The minimum direct gap and refractive index of crystals that contain nitrogen

None of the numbers below were measured. The minimum direct gap and refractive index of these 10 crystals that contain nitrogen were calculated with PBEsol in Quantum ESPRESSO 7.5. For the geometry, an earlier relaxation with PBE was used.

| crystal | minimum direct gap (eV) | long-wavelength refractive index |
|---|---|---|
| ScGaN2 (Pmmn) | 1.46 | 3.05 |
| SrMg2N2 (P-3m1) | 1.67 | 2.49 |
| GaN (wurtzite) | 1.67 | 2.46 |
| BN (wurtzite) | 8.14 | 2.16 |
| CaCN2 (R-3m) | 4.30 | 1.84 |
| ScAlN2 (P3m1) | 3.12 | 2.44 |
| Mg4ZrN4 (P-43m) | 2.74 | 2.44 |
| H4NF (P6_3mc) | 6.33 | 1.33 |
| ScInN2 (Pmmn) | 1.80 | 3.09 |
| AlN (wurtzite) | 3.96 | 2.15 |

There is a clear tendency here for a larger minimum direct gap to come with a lower refractive index. BN and CaCN2 go against this trend. BN has the larger minimum direct gap (8.14 eV against 4.30 eV), yet its refractive index is higher, at 2.16 against 1.84. Moving one element down its group gives BN 2.16, AlN 2.15, GaN 2.46. The refractive index neither rises nor falls all the way. ScInN2 has the highest refractive index in the table, at 3.09, and H4NF the lowest, at 1.33. Averaged over the 3 crystals that contain scandium, the refractive index is 2.86. Averaged over all the others, it is 2.12.